# Minimum direct gaps across crystals that contain aluminium

For 15 crystals that contain aluminium, the minimum direct gaps given here were computed with optB88-vdW, using SIESTA 5.4.2. All structures were first relaxed with PBE, and the properties were then calculated on those geometries. No calculation lies behind the mean atomic mass, which is determined by the composition given in the formula.

| crystal | minimum direct gap (eV) | mean atomic mass (u) |
|---|---|---|
| Al2B3Sb5 (I-4m2) | 0.23 | 69.52 |
| AlIn5N6 (P31m) | 0.26 | 57.09 |
| AlGaInP3 (P3m1) | 0.91 | 50.74 |
| Y4AlN5 (R-3m) | 1.03 | 45.26 |
| ScAlIn2N4 (P4mm) | 0.73 | 44.70 |
| SrHfAl2O6 (P4/mmm) | 2.71 | 41.61 |
| AlGa5N6 (P31m) | 2.16 | 38.30 |
| AlCuO2 (P6_3/mmc) | 2.58 | 30.63 |
| ScAlGaN3 (Imm2) | 2.07 | 30.61 |
| Al3InO6 (R3) | 3.62 | 29.18 |
| AlGaBN3 (P3m1) | 3.38 | 24.92 |
| V3Al3N8 (R-3m) | 0.46 | 24.70 |
| Al2SiO5 (Cmcm) | 5.45 | 20.26 |
| Al2SiO5 (P-1) | 5.48 | 20.26 |
| AlB5N6 (P31m) | 5.39 | 13.76 |

Of the crystals in the table, Al2SiO5 (P-1) has the largest minimum direct gap, at 5.48 eV, and Al2B3Sb5 has the smallest, at 0.23 eV. The minimum direct gap and the mean atomic mass largely move against each other, and a lower mean atomic mass is found mostly among the crystals whose minimum direct gap is larger. Compare SrHfAl2O6 with V3Al3N8. The former has the larger minimum direct gap, 2.71 eV against 0.46 eV, but its mean atomic mass is higher, 41.61 u against 24.70 u. Taking only the 5 crystals that contain oxygen, the minimum direct gap averages 3.97 eV, whereas the others average 1.66 eV.